**Table of minimum optical phonon frequency and mean nearest-neighbour distance for crystals of three elements**

For 12 crystals of three elements, the minimum optical phonon frequency and mean nearest-neighbour distance were calculated with CHGNet 0.3.0 using the chgnet package, and the results are collected in the table below.

```
crystal	min. optical phonon at Γ (cm⁻¹)	mean nearest-neighbour distance (Å)
Ta2NbO6 (P-3m1)	86.4	2.12
Th2SbN2 (I4/mmm)	58.0	2.60
MgInAg2 (Heusler)	51.0	2.93
TaNbO4 (Cmmm)	43.7	2.03
VInO3 (R3c)	43.5	2.06
Ga3As2N (I-4m2)	41.2	2.27
Al2SbAs (R3m)	39.3	2.53
CsPbI3 (cubic perovskite)	-53.6	3.47
SrSnO3 (cubic perovskite)	-71.3	2.23
TiMnO3 (Imma)	-86.2	1.99
Nd2FeO4 (I4/mmm)	-87.8	2.12
CaSnO3 (cubic perovskite)	-144.0	2.20
```

In terms of minimum optical phonon frequency, the extremes are Ta2NbO6 (86.4 cm⁻¹) and CaSnO3 (−144.0 cm⁻¹). In this table, the minimum optical phonon frequency and the mean nearest-neighbour distance show no clear relationship. By convention, imaginary phonon frequencies are reported here with a minus sign. Their presence shows that the structure, as it stands, is not stable.